The maximum zone-centre phonon frequency without LO shift, density and mean nearest-neighbour distance of 11 crystals of space group Cm that contain niobium were determined by MACE-MPA-0 calculations in MACE and are presented below. Calculations of this kind do not establish whether all of these crystals can be synthesised, and some of them exist only as hypothetical structures.

| crystal | max. phonon at Γ, no LO shift (cm⁻¹) | density (g/cm³) | mean nearest-neighbour distance (Å) |
|---|---|---|---|
| NbAl2SbO8 | 910.24 | 4.49 | 1.88 |
| Ti3NbO8 | 706.28 | 3.93 | 1.89 |
| NbGa2SbO8 | 882.17 | 5.16 | 1.92 |
| Sc2NbSbO8 | 835.35 | 4.23 | 1.96 |
| TiNbVO6 | 729.94 | 4.36 | 1.96 |
| NbIn2SbO8 | 874.71 | 5.36 | 1.98 |
| Hf2Ti2NbN5 | 553.65 | 9.47 | 2.16 |
| Hf3Nb3C5 | 644.67 | 10.24 | 2.18 |
| NbMo2Si5Ge | 387.09 | 6.51 | 2.61 |
| TaNb2CoRu8 | 201.00 | 11.59 | 2.71 |
| Ti5Nb | 203.49 | 5.28 | 2.80 |

Crystals with a larger mean nearest-neighbour distance tend to have a higher density. One departure from the trend concerns Ti5Nb and Hf2Ti2NbN5: the mean nearest-neighbour distance of Ti5Nb is larger (2.80 Å versus 2.16 Å), yet its density (5.28 g/cm³) is lower than that of Hf2Ti2NbN5 (9.47 g/cm³).

Another deviation is found for Sc2NbSbO8 relative to NbAl2SbO8. Despite a larger mean nearest-neighbour distance (1.96 Å versus 1.88 Å), Sc2NbSbO8 has a density of 4.23 g/cm³, which is lower than the 4.49 g/cm³ obtained for NbAl2SbO8. Among the crystals considered, TaNb2CoRu8 has the highest density (11.59 g/cm³), while Ti3NbO8 has the lowest (3.93 g/cm³). Along NbAl2SbO8 4.49 g/cm³, NbGa2SbO8 5.16 g/cm³, NbIn2SbO8 5.36 g/cm³, the density grows with each step down the group. Averaged over the 6 crystals that contain oxygen, the density is 4.59 g/cm³. The other crystals average 8.62 g/cm³.